Calculated minimum direct gaps for crystals of space group R3m

For 6 crystals of space group R3m, the minimum direct gaps were calculated with GLLB-SC. The calculations were done in GPAW 26.7.0. The table shows the results. The structures used here come from an earlier relaxation with PBE. The mean atomic mass follows from the formula alone. No calculation was needed for it.

```
crystal   minimum direct gap (eV)  mean atomic mass (u)
RbClO3                      8.127                  33.8
RbBrO3                      6.351                  42.7
Mg2SeS                      5.090                  39.9
RbIO3                       4.505                  52.1
SrCaTeS                     3.943                  71.8
SrMgTeSe                    3.626                  79.6
```

RbClO3 has a minimum direct gap of 8.127 eV. This is the largest minimum direct gap in the table. SrMgTeSe has the smallest minimum direct gap, at 3.626 eV. When the mean atomic mass is higher, the minimum direct gap is usually smaller. The trend does not hold for RbBrO3 and Mg2SeS. RbBrO3 has a mean atomic mass of 42.7 u, while Mg2SeS has 39.9 u. However, RbBrO3 has a minimum direct gap of 6.351 eV, which is larger than the 5.090 eV of Mg2SeS. The mean minimum direct gap differs between two groups. It is 6.328 eV for the 3 crystals that contain oxygen. It is 4.220 eV for the others. The crystals RbClO3 8.127 eV, RbBrO3 6.351 eV, RbIO3 4.505 eV differ in only one element. This element moves down the group, and the minimum direct gap decreases each time.